### Table of mean nearest-neighbour distance and effective electron mass for crystals of space group I4/mmm

This page collects calculated mean nearest-neighbour distance and effective electron mass for 9 crystals of space group I4/mmm. The calculations used PBE+D3(BJ) in SIESTA.

```
crystal       mean nearest-neighbour distance (Å)  electron mass (mₑ)
K5Sr2As3                                   3.3347               0.150
CsAgO                                      2.3792               0.495
Cs2CdCl2F2                                 2.4910               0.526
RbAgO                                      2.3265               0.553
KAgO                                       2.2772               0.586
Cs2AgBiI4Br2                               3.1566               0.229
K2MgH2F2                                   2.2058               0.671
Li5BrCl4                                   2.5017               0.381
NaAgO                                      2.1605               0.522
```

A larger mean nearest-neighbour distance mostly goes with a smaller effective electron mass here. The tendency does not hold for RbAgO compared with NaAgO. RbAgO has the larger mean nearest-neighbour distance, 2.3265 Å against 2.1605 Å. Its effective electron mass of 0.553 mₑ is still larger than the 0.522 mₑ of NaAgO. The 4 crystals that contain oxygen have a mean effective electron mass of 0.539 mₑ. The others average 0.391 mₑ. The effective electron mass goes up and down along NaAgO 0.522 mₑ, KAgO 0.586 mₑ, RbAgO 0.553 mₑ, CsAgO 0.495 mₑ.